The maximum atomic spin moment, density of states near the Fermi level, work function and surface energy in the following table are calculated values. They were obtained with PBEsol in VASP for 9 films with (100) faces.

| crystal | crystal structure | film | max. spin moment of an atom (μB) | DOS within 0.2 eV of the Fermi level (states/eV per atom) | work function (eV) | surface energy (J/m²) |
|---|---|---|---|---|---|---|
| TlFeNiS2(100) | I-4m2 | 3.7 Å | 2.0 | 0.8 | 4.67 | 0.610 |
| NbFeO4(100) | Cmmm | 6.5 Å | 3.5 | 0.5 | 5.93 | 0.959 |
| CaMnFeAs2(100) | I-4m2 | 5.7 Å | 2.9 | 0.7 | 3.76 | 1.415 |
| MnCoTeC(100) | Pmn2_1 | 4.4 Å | 2.4 | 0.8 | 4.67 | 1.498 |
| Co3Ag(100) | Pmmn | 4.1 Å | 1.8 | 1.1 | 4.93 | 1.783 |
| CoPdGe(100) | P4/nmm | 8.9 Å | 1.1 | 1.0 | 4.72 | 1.825 |
| TiMnSi2(100) | Pmn2_1 | 3.8 Å | 2.0 | 1.0 | 4.53 | 2.070 |
| Mn2Cu3(100) | C2/m | 7.3 Å | 3.8 | 0.8 | 4.15 | 2.079 |
| Ni3Pd2(100) | C2/m | 11.0 Å | 0.8 | 1.6 | 5.01 | 2.237 |

As a tendency, a crystal with a larger maximum atomic spin moment has a lower density of states near the Fermi level. One exception is Mn2Cu3(100), whose maximum atomic spin moment of 3.8 μB is larger than the 2.9 μB of CaMnFeAs2(100), whilst its density of states near the Fermi level, 0.8 states/eV per atom, is higher than 0.7 states/eV per atom.

The largest maximum atomic spin moment in the table belongs to Mn2Cu3(100) and the smallest maximum atomic spin moment to Ni3Pd2(100). Among the crystals in the table, 4 contain manganese. Their mean maximum atomic spin moment is 2.8 μB, compared with 1.8 μB for all others.